### Calculated density of states near the Fermi level and maximum atomic spin moment of films with (001) faces

The density of states near the Fermi level and maximum atomic spin moment of 13 films with (001) faces were calculated with WC. The program was FLEUR MaX-R8.1. The results are in the table. Structure relaxation was done earlier, with PBEsol.

```
crystal        crystal structure                     film  DOS within 0.2 eV of the Fermi level (states/eV per atom)  max. spin moment of an atom (μB)
GdY2P3(001)                    –    8 Å, Y at the surface                                                        0.1                             6.951
GdP(001)                       –   8 Å, Gd at the surface                                                        0.1                             6.958
MgNiO2(001)                    –   8 Å, Ni at the surface                                                        0.3                             1.397
GdZr2P3(001)                   –   8 Å, Zr at the surface                                                        0.4                             6.935
MnO(001)               rock salt                   17.4 Å                                                        0.5                             4.161
MgFe2O3(001)                   –  13 Å, Fe at the surface                                                        0.5                             3.492
Fe4Co(001)                I4/mmm                   21.1 Å                                                        1.0                             2.853
TiAu2(001)                I4/mmm                    8.5 Å                                                        1.1                             0.132
Co(001)                      fcc                   20.8 Å                                                        1.1                             1.841
Co3Ni2(001)                 C2/m                   11.6 Å                                                        1.2                             1.789
NiCu4Ru2(001)                  –   8 Å, Ru at the surface                                                        1.3                             0.451
Ni(001)                      fcc                   10.4 Å                                                        1.6                             0.742
CoAg(001)                      –   8 Å, Co at the surface                                                        1.7                             1.959
```

Of all the crystals, GdP(001) has the largest maximum atomic spin moment. It is 6.958 μB. At the other end stands TiAu2(001), with 0.132 μB. As a rule, the maximum atomic spin moment is smaller in the crystals whose density of states near the Fermi level is higher. The rule is not strict. The trend has exceptions. One is CoAg(001). Its density of states near the Fermi level is 1.7 states/eV per atom, above the 1.1 states/eV per atom of TiAu2(001). But its maximum atomic spin moment, 1.959 μB, is larger than the 0.132 μB of TiAu2(001). On average, the maximum atomic spin moment is 6.948 μB for the crystals that contain gadolinium, of which there are 3. It is 1.882 μB for the rest.